**Calculated band gaps of crystals that contain selenium**

Here we collect calculated band gaps for 10 crystals that contain selenium. The calculations used PBE0@PBE and were run in GPAW 26.7.0. Structural relaxation was done beforehand with PBEsol. Unlike the other columns, the mean atomic mass follows from the chemical formula and needs no calculation.

| crystal | structure | mean atomic mass (u) | band gap (eV) |
|---|---|---|---|
| SnPb2TeSe2 | I4mm | 136.4 | 0.58 |
| ZrCdAu6Se4S2 | P1 | 126.1 | 1.65 |
| ZrCdAu6Se3S3 | R3 | 122.8 | 1.51 |
| ZrHfSe4 | Pc | 97.6 | 1.79 |
| Zn3Te2Se | I-4m2 | 88.4 | 2.69 |
| MgZn2CdSe4 | P3m1 | 72.9 | 2.66 |
| ZnCdSeS | Pmc2_1 | 72.2 | 2.75 |
| Mg7ZnTe2Se6 | Amm2 | 60.3 | 3.27 |
| Na2CaSe2 | Ibam | 48.8 | 3.66 |
| Mg3SeS2 | R3 | 36.0 | 4.79 |

- The band gap and the mean atomic mass tend to move in opposite directions here: a larger band gap usually comes with a lower mean atomic mass.
- ZrCdAu6Se4S2 and ZrCdAu6Se3S3 go against this trend. ZrCdAu6Se4S2 has the larger band gap of the two (1.65 eV against 1.51 eV), yet its mean atomic mass (126.1 u) is higher than that of ZrCdAu6Se3S3 (122.8 u).
- The mean band gap is 3.57 eV for the 3 crystals that contain magnesium and 2.09 eV for all others.